This data set lists the change in volume per atom and gap between filled and empty levels of 8 hafnium-doped crystals that contain oxygen, all calculated with LDA in VASP 6.6.1.

\begin{tabular}{lrrrr}
\hline
crystal & crystal structure & defect & change in volume (\%) & gap between filled and empty levels (eV) \\
\hline
SrTiO3 & cubic perovskite & Hf-doped, cell of 40 atoms & 2.15 & 1.856 \\
Mg2TiGeO6 & R3 & Hf-doped, cell of 40 atoms & 1.41 & 3.363 \\
GaInO3 & R3c & Hf-doped, cell of 40 atoms & 1.11 & 0.000 \\
KNbO3 & Pm & Hf-doped, +2.25\% biaxial strain in the (001) plane, cell of 30 atoms & 0.99 & 0.000 \\
CaZrO3 & P3m1 & Hf-doped, +2\% biaxial strain in the (0001) plane, cell of 30 atoms & -0.15 & 3.537 \\
BaZrO3 & cubic perovskite & Hf-doped, cell of 40 atoms & -0.30 & 3.149 \\
Zr2SiGeO8 & I-4 & Hf-doped, cell of 24 atoms & -0.51 & 4.175 \\
LuScTiGeO6 & R3 & Hf-doped, cell of 40 atoms & -0.72 & 0.000 \\
\hline
\end{tabular}

The largest change in volume per atom in the table belongs to Hf-doped SrTiO3, at 2.15 %. The smallest belongs to Hf-doped LuScTiGeO6, at -0.72 %. Comparing the gap between filled and empty levels with the change in volume per atom across the table, no clear pattern appears. The mean change in volume per atom is -0.32 % for the 3 crystals that contain zirconium and 0.99 % for all the others.